# Computed ionisation energy, electron affinity and band gap for a set of films with (001) faces

Listed below are the ionisation energy, electron affinity and band gap of 15 films with (001) faces, each of them calculated at the HSE06@PBE level with GPAW. The calculations start from crystal structures that had already been relaxed with r2SCAN.

```
crystal,crystal structure,film,ionisation energy (eV),electron affinity (eV),band gap (eV)
InI(001),Cmcm,9.3 Å,5.616,3.285,2.33
SiGeO4(001),P2_1/c,4.7 Å,9.412,3.156,6.26
MgF2(001),Pa-3,9.9 Å,10.056,2.129,7.93
Na3SbS4(001),I-43m,17.8 Å,6.897,3.795,3.10
Na4ZnCdS4(001),I222,5.4 Å,5.576,2.382,3.19
ZrO2(001),P2_1/c,5.2 Å,8.291,2.463,5.83
Li4HN(001),I4_1/a,9.8 Å,3.219,1.324,1.89
SrWO4(001),I4_1/a,8.9 Å,8.434,2.190,6.24
PbF2(001),Pnma,11.5 Å,7.346,1.718,5.63
AgCl(001),rock salt,10.9 Å,6.715,4.140,2.58
CaZnF4(001),I4_1/a,8.2 Å,10.269,2.753,7.52
MgS(001),rock salt,12.9 Å,6.162,2.347,3.81
AlN(001),rock salt,18.2 Å,5.544,1.121,4.42
BaWO4(001),I4_1/a,12.5 Å,8.077,1.722,6.35
GeO2(001),rutile,5.8 Å,9.523,5.295,4.23
```

Of all the crystals listed, MgF2(001) shows the largest band gap (7.93 eV), while the smallest band gap belongs to Li4HN(001) (1.89 eV). The band gap and the ionisation energy broadly move together in this set, so that crystals with a larger band gap mostly show a higher ionisation energy as well. AlN(001) runs against this tendency: its band gap of 4.42 eV is larger than that of Na3SbS4(001) (3.10 eV), yet its ionisation energy, 5.544 eV, is lower than the 6.897 eV found for Na3SbS4(001). Taken as a group, the 3 crystals that contain fluorine show a mean band gap of 7.03 eV, compared with 4.19 eV for the others.